# Computed band gap, electron affinity and ionisation energy for films with (11-20) faces

The table lists the band gap, electron affinity and ionisation energy of 10 films with (11-20) faces, calculated with LDA in Quantum ESPRESSO. A relaxation with r2SCAN precedes these calculations and supplies the crystal structures.

| crystal | crystal structure | film | band gap (eV) | electron affinity (eV) | ionisation energy (eV) |
|---|---|---|---|---|---|
| Cs2O(11-20) | R-3m | 8.3 Å | 0.73 | 1.68 | 2.4 |
| K2PtC2(11-20) | P-3m1 | 10.2 Å | 0.61 | 2.00 | 2.6 |
| GaHgSbTe(11-20) | R3m | 4.4 Å | 1.12 | 4.16 | 5.3 |
| SiGe(11-20) | wurtzite | 11.9 Å, H-capped | 1.09 | 3.50 | 4.6 |
| Ca2BrN(11-20) | R-3m | 3.7 Å | 1.12 | 2.20 | 3.3 |
| HgCdTe2(11-20) | P3m1 | 4.6 Å | 1.79 | 3.80 | 5.6 |
| Mg3Se2S(11-20) | P3m1 | 8.3 Å | 2.73 | 3.68 | 6.4 |
| Si3Sn(11-20) | P3m1 | 8.0 Å, H-capped | 1.40 | 3.48 | 4.9 |
| Li2HCl(11-20) | R-3m | 8.3 Å | 3.30 | 2.08 | 5.4 |
| Al3AsPN(11-20) | P3m1 | 5.5 Å | 0.65 | 4.77 | 5.4 |

The electron affinity ranges from 1.68 eV for Cs2O(11-20) to 4.77 eV for Al3AsPN(11-20). Crystals with a higher ionisation energy mostly have a larger electron affinity as well. The tendency does not hold between Li2HCl(11-20) and SiGe(11-20): the ionisation energy is 5.4 eV for Li2HCl(11-20) and 4.6 eV for SiGe(11-20), but the electron affinity is 2.08 eV for Li2HCl(11-20) and 3.50 eV for SiGe(11-20), so Li2HCl(11-20) has the smaller electron affinity.